## Table of films that contain magnesium with surface energy, electron affinity and minimum direct gap

The table lists surface energy, electron affinity and minimum direct gap for 8 films that contain magnesium. I calculated all values with PBE in VASP.

```
crystal,crystal structure,film,surface energy (J/m²),electron affinity (eV),minimum direct gap (eV)
MgCdSe2(10-10),P6_3mc,7.5 Å,0.38,4.387,1.42
MgO(0001),P6_3/mmc,6.3 Å,0.79,2.278,3.55
MgSiP2(010),Pna2_1,4.0 Å,0.61,4.226,1.70
Mg2GeSe3(11-20),P-3m1,3.9 Å,0.24,3.579,2.07
CaMgGe(110),half-Heusler,14.4 Å,0.70,2.993,0.71
MgS(001),rock salt,15.7 Å,0.40,2.727,3.03
MgHg4S5(11-20),R3m,6.3 Å,0.26,4.536,1.16
MgZnO2(100),C2/m,19.3 Å,0.73,3.001,2.32
```

The surface energy is highest for MgO(0001), with 0.79 J/m², and lowest for Mg2GeSe3(11-20), with 0.24 J/m². The surface energy and the electron affinity tend to move in opposite directions here. One exception: MgCdSe2(10-10) has a higher surface energy than Mg2GeSe3(11-20), 0.38 J/m² against 0.24 J/m², but its electron affinity is larger, 4.387 eV against 3.579 eV. I see one more departure in MgZnO2(100) and MgS(001). Although MgZnO2(100) has the higher surface energy at 0.73 J/m² (MgS(001): 0.40 J/m²), the electron affinity of MgZnO2(100) is larger, at 3.001 eV compared with 2.727 eV for MgS(001).